### Crystals of space group C2/m that contain nickel: calculated shear moduli

This table gives shear moduli for 14 crystals of space group C2/m that contain nickel. The values are not measured. They were calculated with MACE-MPA-0, using MACE. Unlike the other columns, the mean atomic mass is fixed by the formula and needs no calculation.

| crystal | mean atomic mass (u) | shear modulus (GPa) |
|---|---|---|
| Fe4NiPd2Pt | 86.25 | 74.3 |
| CoNiB2 | 34.81 | 113.6 |
| FeNi6Os | 74.78 | 111.3 |
| Co2Ni3Cu | 59.58 | 95.9 |
| MnFeNi4Pt2 | 91.96 | 97.2 |
| Ni5Pt | 81.42 | 90.8 |
| Ni12Pd2Pt | 74.15 | 88.1 |
| Al4NiCu | 38.36 | 31.1 |
| Fe3Ni2 | 56.98 | 60.5 |
| InNi2 | 77.40 | 30.8 |
| NiRuMo | 85.24 | 63.9 |
| Ni2AsP | 55.82 | 54.8 |
| Fe4Ni | 56.41 | 75.9 |
| MnFe3Ni8 | 57.67 | 97.8 |

In this table, the shear modulus and the mean atomic mass show no clear relation. The highest shear modulus in the table belongs to CoNiB2 (113.6 GPa), and the lowest to InNi2 (30.8 GPa).